**Films with (110) faces that contain copper: work function and mean nearest-neighbour distance**

This section collects work function and mean nearest-neighbour distance for 19 films with (110) faces that contain copper. All values are my own PBEsol results from Quantum ESPRESSO 7.5.

```
crystal	crystal structure	film	work function (eV)	mean nearest-neighbour distance (Å)
ScInCu2(110)	Heusler	4.5 Å	4.034	2.660
ScZrCu2(110)	P4/mmm	9.0 Å	3.684	2.640
ZrAlCu2(110)	Heusler	6.6 Å	4.373	2.639
HfTiCuRu(110)	P4mm	6.6 Å	4.263	2.585
AlCu(110)	–	14 Å, Al at the surface	4.529	2.556
Al5Ga2Cu7(110)	–	14 Å, Ga at the surface	4.592	2.545
Al3CuRu(110)	I4mm	6.6 Å	4.629	2.540
TiNbCu2(110)	P4mm	4.4 Å	4.303	2.535
CoCuAg2(110)	P4mm	5.8 Å	4.504	2.506
ZnCu(110)	CsCl type	6.2 Å	4.680	2.496
AlGaCu(110)	–	8 Å, Al at the surface	4.726	2.486
Cu(110)	–	10 Å, Cu at the surface	4.587	2.474
Al2NiCu(110)	P4/mmm	8.2 Å	4.787	2.462
AlNiCuAg(110)	P4mm	6.2 Å	4.628	2.455
Al2CoCu(110)	P4/mmm	6.0 Å	4.786	2.447
Ni3Cu2(110)	I4/mmm	5.2 Å	5.000	2.427
ZnNi2Cu(110)	Heusler	6.0 Å	4.962	2.402
NiCu(110)	C2/m	7.1 Å	4.518	2.379
NiCuSe2S2(110)	P2/m	5.8 Å	5.099	2.265
```

The work function is largest for NiCuSe2S2(110) and smallest for ScZrCu2(110). Where the work function is larger, the mean nearest-neighbour distance tends to be smaller. The tendency does not hold for AlGaCu(110) and NiCu(110). Although AlGaCu(110) has the larger work function, 4.726 eV compared with 4.518 eV, its mean nearest-neighbour distance of 2.486 Å is larger than the 2.379 Å of NiCu(110). The 6 crystals that contain nickel have a mean work function of 4.832 eV, against 4.438 eV for the others.